# Lithium vacancies: defect formation energy, outward shift of the neighbours and maximum shift of a host atom

The following table gathers calculated defect formation energy, outward shift of the neighbours and maximum shift of a host atom for 13 lithium vacancies. The calculations were performed in MACE at the MACE-MPA-0 level.

| crystal | crystal structure | defect | defect formation energy (eV) | mean outward shift of neighbours (Å) | max. shift of a host atom (Å) |
|---|---|---|---|---|---|
| Li3BiO4 | P2/c | Li vacancy (site 2 of 3), cell of 31 atoms | 4.024 | 0.13 | 0.281 |
| NaLiO | P6_3/mmc | Li vacancy, cell of 23 atoms | 2.109 | 0.09 | 0.237 |
| Li2ZrTeO6 | R3 | Li vacancy (site 1 of 2), cell of 39 atoms | 3.790 | 0.12 | 0.231 |
| LiInO | P4/mmm | Li vacancy, cell of 23 atoms | 2.600 | 0.17 | 0.173 |
| Li2AlAg | F-43m | Li vacancy (next to 4 Ag and 4 Li), cell of 31 atoms | 1.156 | −0.12 | 0.223 |
| Li2Mg4NiPt | R-3m | Li vacancy, cell of 31 atoms | 0.503 | −0.11 | 0.133 |
| Li3Sb | Cu3Au type | Li vacancy (site 1 of 2), cell of 31 atoms | 1.003 | −0.03 | 0.094 |
| CaLiP | P-62m | Li vacancy, cell of 26 atoms | 1.240 | −0.01 | 0.159 |
| LiNbO3 | R3c | Li vacancy, cell of 39 atoms | 4.468 | 0.12 | 0.159 |
| Li11Mg | P-6m2 | Li vacancy (site 3 of 6), cell of 47 atoms | 0.593 | −0.02 | 0.077 |
| Li5Tl2 | R-3m | Li vacancy (site 1 of 3), cell of 27 atoms | 0.712 | −0.04 | 0.156 |
| Li3Al2GaO6 | C2/m | Li vacancy (site 1 of 2), cell of 47 atoms | 3.536 | 0.06 | 0.134 |
| Li4SiO4 | P-1 | Li vacancy (site 1 of 4), cell of 53 atoms | 3.541 | 0.20 | 0.234 |

Of the crystals in the table, the Li vacancy in Li4SiO4 has the largest outward shift of the neighbours, at 0.20 Å, and the Li vacancy in Li2AlAg the smallest, at −0.12 Å. A higher defect formation energy tends to accompany a larger outward shift of the neighbours in this table.

The tendency does not hold for the Li vacancy in Li2AlAg and the Li vacancy in Li11Mg. Although the defect formation energy of the Li vacancy in Li2AlAg is higher (1.156 eV as against 0.593 eV), its outward shift of the neighbours of −0.12 Å is smaller than the −0.02 Å of the Li vacancy in Li11Mg. A similar defect formation energy does not guarantee a similar outward shift of the neighbours: the Li vacancy in Li3Al2GaO6 (3.536 eV) and the Li vacancy in Li4SiO4 (3.541 eV) have outward shifts of the neighbours of 0.06 Å and 0.20 Å respectively. The 7 crystals that contain oxygen have a mean outward shift of the neighbours of 0.13 Å, the remainder one of −0.06 Å. The defects are neutral, and their energies refer to atoms exchanged with the pure elements.